# Minimum direct gap and ionisation energy for a set of sheets that contain oxygen

The following table covers 9 sheets that contain oxygen. The minimum direct gap and ionisation energy given there were calculated in VASP 6.6.1 with optB86b-vdW. Before these calculations, the structures were relaxed with PBE+D3(BJ).

```
crystal          form  minimum direct gap (eV)  ionisation energy (eV)
Bi2S2O       2 layers                    0.672                   5.177
Tl2O         2 layers                    1.001                   4.894
AgNO2        5 layers                    1.454                   6.679
LaIO         2 layers                    3.279                   6.604
CaH2O2       4 layers                    3.392                   4.920
SnO          3 layers                    1.894                   4.467
MgH2O2   single layer                    2.956                   4.638
ZnWO4        2 layers                    3.627                   7.784
SnPbO2       4 layers                    1.728                   4.921
```

The minimum direct gap ranges from 0.672 eV for Bi2S2O to 3.627 eV for ZnWO4. I see no clear relation between the minimum direct gap and the ionisation energy in this table.